Table of density and volume per atom, crystals of two elements

The table lists the density and volume per atom of 14 crystals of two elements, calculated with PBE+D3(BJ) in VASP. Mean atomic mass: from the formula, not computed.

| crystal | structure | density (g/cm³) | mean atomic mass (u) | volume per atom (Å³) |
|---|---|---|---|---|
| TiS2 | Pa-3 | 3.6 | 37.33 | 17.4 |
| VSe2 | R3m | 6.1 | 69.63 | 19.0 |
| H2O | C222_1 | 1.2 | 6.00 | 8.5 |
| SnC | zinc blende | 6.7 | 65.36 | 16.2 |
| SbP | P2_1 | 5.5 | 76.37 | 22.9 |
| Ge3Sb4 | P6_3/m | 5.1 | 100.70 | 32.6 |
| ZnS | R3m | 4.2 | 48.72 | 19.4 |
| AsP | Cmc2_1 | 4.5 | 52.95 | 19.7 |
| Ga2Se3 | P-3m1 | 5.8 | 75.27 | 21.7 |
| BaAu2 | P6/mmm | 10.8 | 177.09 | 27.3 |
| ReCl4 | P2/c | 4.5 | 65.60 | 24.0 |
| SrO | rock salt | 5.0 | 51.81 | 17.2 |
| Bi2Te3 | Pnma | 8.0 | 160.15 | 33.2 |
| ScSe | P-3m1 | 4.7 | 61.96 | 21.7 |

For Bi2Te3 the volume per atom is 33.2 Å³, the largest volume per atom listed. For H2O it is 8.5 Å³, the smallest volume per atom listed. A larger volume per atom mostly goes with a higher mean atomic mass in this table. ZnS has a larger volume per atom than SnC (19.4 Å³ against 16.2 Å³). Its mean atomic mass is nevertheless lower: 48.72 u against 65.36 u.